**Maximum shift of a host atom and outward shift of the neighbours of point defects in crystals that contain tantalum**

Here we have 10 point defects in crystals that contain tantalum, and for each one the table lists the maximum shift of a host atom and outward shift of the neighbours, all calculated with PBE in VASP.

```
crystal    crystal structure                                                                                        defect  max. shift of a host atom (Å)  mean outward shift of neighbours (Å)
TaNb2C3                 Immm                                                           Ta-on-Nb antisite, cell of 30 atoms                          0.014                                -0.013
TaNb6P7                P-6m2                                                     P vacancy (site 4 of 4), cell of 41 atoms                          0.045                                -0.006
Ta3NbC4                Pm-3m                                                    C vacancy (next to 6 Ta), cell of 31 atoms                          0.061                                 0.061
TaNbP2                  Imm2                                                                  Ta vacancy, cell of 35 atoms                          0.073                                -0.035
Hf2TaC3               I4/mmm                                                                  Ta vacancy, cell of 29 atoms                          0.155                                 0.118
ZrTaC2                P4/mmm  C vacancy (next to 2 Ta and 4 Zr), −1.6% biaxial strain in the (001) plane, cell of 31 atoms                          0.157                                 0.069
TaAsO5                P4/nmm                                                    O vacancy (next to 2 Ta), cell of 27 atoms                          0.200                                 0.107
Ba2TaBiO6                R-3                                                                  Ta vacancy, cell of 39 atoms                          0.392                                 0.260
TaNbO5                  C2/m                                                     O vacancy (site 3 of 4), cell of 27 atoms                          1.225                                 0.337
TaS2                       –                                                            S vacancy, sheet, cell of 35 atoms                          1.469                                 0.364
```

Of all the crystals here, the S vacancy in TaS2 gives the largest outward shift of the neighbours, 0.364 Å, and the Ta vacancy in TaNbP2 the smallest outward shift of the neighbours, -0.035 Å. On the whole, maximum shift of a host atom and outward shift of the neighbours go up together, in the sense that crystals whose maximum shift of a host atom is larger mostly have a larger outward shift of the neighbours.

One exception is the Ta vacancy in TaNbP2 against the P vacancy in TaNb6P7: the Ta vacancy in TaNbP2 has the larger maximum shift of a host atom (0.073 Å against 0.045 Å), yet its outward shift of the neighbours is smaller, -0.035 Å against -0.006 Å. Here's one grouping: 3 crystals that contain oxygen, with a mean outward shift of the neighbours of 0.235 Å, and the others, with a mean of 0.080 Å.